**Crystals that contain tungsten compared by net spin moment per atom, formation energy and volume per atom**

Here you will find 10 crystals that contain tungsten, each with its net spin moment per atom, formation energy and volume per atom as calculated in VASP 6.6.1 at the PBE level.

| crystal | structure | net moment per atom (μB) | formation energy (eV/atom) | volume per atom (Å³) |
|---|---|---|---|---|
| Mn11W6B5 | C2/m | 0.04 | -0.19 | 11.2 |
| FeW3B8 | P3m1 | 0.11 | -0.31 | 8.9 |
| Fe6W6C | Fd-3m | 0.17 | -0.06 | 12.5 |
| Mn6W6B | Fd-3m | 0.18 | -0.07 | 12.9 |
| Co9Ni12W2B6 | Fm-3m | 0.24 | -0.24 | 9.8 |
| TiCu4W | F-43m | 0.27 | 0.20 | 13.3 |
| V2Fe3Co6W | R3m | 0.61 | -0.09 | 11.4 |
| Fe3W3Ge2 | Pmmm | 0.73 | 0.17 | 14.0 |
| Fe5W3 | Im-3m | 1.10 | 0.15 | 13.1 |
| Fe21W2C6 | Fm-3m | 1.19 | 0.01 | 9.9 |

Fe3W3Ge2 has the largest volume per atom in the table, at 14.0 Å³, and FeW3B8 the smallest, at 8.9 Å³. In general, where the formation energy is higher, the volume per atom is larger too, with some exceptions. Fe21W2C6 does not fit this tendency. Its formation energy is higher than that of Mn6W6B (0.01 eV/atom against -0.07 eV/atom), yet its volume per atom is smaller (9.9 Å³ against 12.9 Å³). Splitting the table helps here: 4 crystals contain boron, with a mean volume per atom of 10.7 Å³, against 12.4 Å³ for the others. Volumes calculated with PBE tend to be a little larger than measured ones, which makes the densities a little too low.